This table gives calculated values of work function, surface energy and density of states near the Fermi level for 7 films that contain rhodium. The calculations were done with LDA in VASP 6.6.1.

<table>
<tr><th>crystal</th><th>crystal structure</th><th>film</th><th>work function (eV)</th><th>surface energy (J/m²)</th><th>DOS within 0.2 eV of the Fermi level (states/eV per atom)</th></tr>
<tr><td>Al4CuRh(100)</td><td>I422</td><td>11.9 Å</td><td>4.4</td><td>1.81</td><td>0.4</td></tr>
<tr><td>RhSn(001)</td><td>P2_13</td><td>10.2 Å</td><td>4.7</td><td>1.30</td><td>0.5</td></tr>
<tr><td>MnRhP4(110)</td><td>P2/m</td><td>9.7 Å</td><td>5.3</td><td>1.68</td><td>0.5</td></tr>
<tr><td>RhPb(10-11)</td><td>P6/mmm</td><td>4.3 Å</td><td>4.5</td><td>1.20</td><td>0.7</td></tr>
<tr><td>MnRh(110)</td><td>CsCl type</td><td>16.7 Å</td><td>5.0</td><td>2.41</td><td>1.0</td></tr>
<tr><td>RhRu2(001)</td><td>C2/c</td><td>4.2 Å</td><td>5.4</td><td>2.93</td><td>1.4</td></tr>
<tr><td>CoRh(100)</td><td>Pmmn</td><td>5.2 Å</td><td>5.0</td><td>3.05</td><td>1.7</td></tr>
</table>

Of the crystals in the table, CoRh(100) has the highest surface energy, at 3.05 J/m², and RhPb(10-11) has the lowest, at 1.20 J/m². The density of states near the Fermi level and the surface energy tend to rise together in this table, although not without exception. Compared with Al4CuRh(100), RhPb(10-11) has the higher density of states near the Fermi level (0.7 states/eV per atom against 0.4 states/eV per atom), yet its surface energy of 1.20 J/m² is lower than the 1.81 J/m² of Al4CuRh(100).